**Computed density, mean nearest-neighbour distance and formation energy of crystals that contain silicon**

For 13 crystals that contain silicon, the table gives the density, mean nearest-neighbour distance and formation energy calculated with PBEsol in VASP.

<table>
<tr><th>crystal</th><th>density (g/cm³)</th><th>mean nearest-neighbour distance (Å)</th><th>formation energy (eV/atom)</th></tr>
<tr><td>Co6Pd2Si7Ge (Pm)</td><td>7.0</td><td>2.282</td><td>-0.58</td></tr>
<tr><td>SiO2 (P2_13)</td><td>2.2</td><td>1.615</td><td>-2.88</td></tr>
<tr><td>Si4Ge5Pb (Cm)</td><td>4.9</td><td>2.419</td><td>0.11</td></tr>
<tr><td>Sc3Cu2AuSi3 (Amm2)</td><td>6.4</td><td>2.540</td><td>-0.76</td></tr>
<tr><td>Zr3Si3N8 (P31c)</td><td>4.1</td><td>1.823</td><td>-1.26</td></tr>
<tr><td>Si6GeC5 (R3)</td><td>3.5</td><td>1.937</td><td>0.02</td></tr>
<tr><td>HfTiMo2Si8 (P2)</td><td>6.4</td><td>2.530</td><td>-0.56</td></tr>
<tr><td>Li2SiPb (P6_3/mmc)</td><td>4.8</td><td>2.794</td><td>0.08</td></tr>
<tr><td>ZrNi6Si3Ge3 (P-6m2)</td><td>7.6</td><td>2.396</td><td>-0.52</td></tr>
<tr><td>Si5Ge2Sn (Amm2)</td><td>3.8</td><td>2.397</td><td>0.07</td></tr>
<tr><td>Si7Sn9 (P3m1)</td><td>4.7</td><td>2.571</td><td>0.18</td></tr>
<tr><td>ZrCu2SiO6 (R3)</td><td>5.7</td><td>1.872</td><td>-1.95</td></tr>
<tr><td>Zn3SiGe2N6 (C2/m)</td><td>6.8</td><td>2.009</td><td>-0.13</td></tr>
</table>

With 0.18 eV/atom, Si7Sn9 has the highest formation energy listed, while SiO2 has the lowest at -2.88 eV/atom. Formation energy and mean nearest-neighbour distance tend to rise together here: a larger mean nearest-neighbour distance mostly comes with a higher formation energy.

Compared with Si6GeC5, Sc3Cu2AuSi3 has the larger mean nearest-neighbour distance (2.540 Å against 1.937 Å), yet its formation energy, at -0.76 eV/atom against 0.02 eV/atom, is lower. Formation energy averages -0.17 eV/atom among the 6 crystals that contain germanium and -1.02 eV/atom among the others.